Properties of crystals that contain oxygen: band gap, volume per atom and density

The table below gives the band gap, volume per atom and density of 11 crystals that contain oxygen, all calculated with optB88-vdW in SIESTA.

| crystal | structure | band gap (eV) | volume per atom (Å³) | density (g/cm³) |
|---|---|---|---|---|
| Mg4SiPbO8 | F-43m | 1.4 | 11.20 | 4.9 |
| HfPbO3 | P4mm | 2.4 | 14.48 | 9.9 |
| SrSn2PbO6 | P4/mmm | 0.5 | 14.22 | 7.3 |
| SnPbO3 | cubic perovskite | 0.5 | 14.25 | 8.7 |
| Ba3NbRhO7 | I4mm | 0.0 | 15.19 | 6.6 |
| Ba2ZrTiO6 | P4/mmm | 2.2 | 14.02 | 6.0 |
| HfO2 | Pca2_1 | 4.3 | 11.28 | 10.3 |
| LiTaNbAgO6 | C2 | 2.3 | 13.24 | 6.1 |
| Sr2TaSnO6 | P4/mmm | 0.0 | 14.24 | 6.7 |
| ZrSiO4 | F-43m | 5.0 | 23.91 | 2.1 |
| Ca3SnO | Pm-3m | 0.0 | 22.33 | 3.8 |

With a volume per atom of 14.02 Å³, Ba2ZrTiO6 nearly matches Sr2TaSnO6 (14.24 Å³). Its band gap of 2.2 eV, however, is clearly different from the 0.0 eV of Sr2TaSnO6. Within this set, knowing the volume per atom of a crystal says little about its band gap. A mean band gap of 0.2 eV is found for the 4 crystals that contain tin, and one of 2.5 eV for the remainder.